**Crystals that contain lead: calculated volume per atom, Debye temperature, elastic constant C11 and Poisson's ratio**

The table lists the volume per atom, Debye temperature, elastic constant C11 and Poisson's ratio of 8 crystals that contain lead. We calculate all values with PET-MAD-S 1.6 in UPET 0.3.1.

```
crystal,volume per atom (Å³),elastic Debye temperature (K),C11 (GPa),Poisson's ratio
Cs2CdPbH6 (Fm-3m),17.40,235,45.8,0.235
HgPbBi2 (P3m1),39.95,87,53.2,0.409
SiSn2Pb5 (P3m1),37.14,138,55.6,0.331
CdPb3Te2Se2 (R3m),30.52,156,63.6,0.333
Cs2CdPbF6 (Fm-3m),20.01,237,103.0,0.316
Si4GePb (P3m1),23.71,331,117.2,0.259
OsPb (P2_13),18.94,190,205.5,0.363
MoGePbO6 (P312),13.48,350,229.1,0.329
```

The highest Poisson's ratio belongs to HgPbBi2 (0.409) and the lowest Poisson's ratio to Cs2CdPbH6 (0.235). A higher Debye temperature mostly goes with a lower Poisson's ratio in this set. MoGePbO6 and Cs2CdPbH6 illustrate a departure: the Debye temperature is 350 K for MoGePbO6 and 235 K for Cs2CdPbH6, but the Poisson's ratio of MoGePbO6 (0.329) is higher than that of Cs2CdPbH6 (0.235). We find a further counterexample in OsPb and SiSn2Pb5. With 190 K, OsPb has the higher Debye temperature, while SiSn2Pb5 reaches 138 K. The Poisson's ratio of OsPb, however, is higher, at 0.363 compared with 0.331 for SiSn2Pb5. Although the Debye temperature of Cs2CdPbH6 (235 K) is close to that of Cs2CdPbF6 (237 K), their Poisson's ratio differs clearly, at 0.235 and 0.316.